# Computed band gap and ionisation energy for a set of films with (110) faces

Here we look at 7 films with (110) faces. For each of them the table gives the band gap and ionisation energy, calculated with LDA in CP2K. Before these calculations, the structures had been relaxed with another method, PBEsol.

```
crystal,crystal structure,film,band gap (eV),ionisation energy (eV)
MgSiP2(110),I-42d,12.2 Å,1.14,5.7
YN(110),rock salt,3.4 Å,0.85,3.0
InCuTe2(110),I-42d,4.4 Å,0.92,5.0
ZnS(110),zinc blende,13.3 Å,2.21,6.0
AlGaInSb2P(110),C222_1,5.7 Å,0.65,4.6
GaN(110),zinc blende,6.4 Å,1.60,6.1
NaBS2(110),P2_1/c,8.5 Å,1.99,5.2
```

The band gap ranges from 0.65 eV for AlGaInSb2P(110) to 2.21 eV for ZnS(110). There is a tendency in the table for the ionisation energy to be higher where the band gap is larger. The tendency is not without exceptions. Compare YN(110) with AlGaInSb2P(110): the band gap of YN(110), 0.85 eV, is larger than the 0.65 eV of AlGaInSb2P(110), and yet the ionisation energy of YN(110), 3.0 eV, is lower than that of AlGaInSb2P(110), 4.6 eV.